Here we compare mean nearest-neighbour distance, lattice parameter b and density for 8 crystals of space group P2_12_12_1. The values come from calculations with MACE-MPA-0, run in MACE.

| crystal | mean nearest-neighbour distance (Å) | b (Å) | density (g/cm³) |
|---|---|---|---|
| AlH3Se3 | 1.6664 | 7.0279 | 3.63 |
| LuAgSe2 | 2.7291 | 6.7610 | 7.54 |
| AlH3S3 | 1.5394 | 6.5241 | 2.12 |
| BaGeO3 | 1.9453 | 5.7815 | 4.82 |
| BaSiO3 | 1.8381 | 5.6729 | 4.21 |
| TiVO4 | 1.8570 | 5.4479 | 4.11 |
| AlH3O3 | 1.1276 | 5.1856 | 2.67 |
| TeO2 | 1.9002 | 5.1487 | 5.20 |

Compare lattice parameter b with mean nearest-neighbour distance. No clear pattern emerges in this table. A mean lattice parameter b of 5.4473 Å holds for the 5 crystals that contain oxygen. The remaining crystals average 6.7710 Å. AlH3O3 and TeO2 have nearly the same lattice parameter b, 5.1856 Å and 5.1487 Å. Their mean nearest-neighbour distance differs clearly: 1.1276 Å against 1.9002 Å.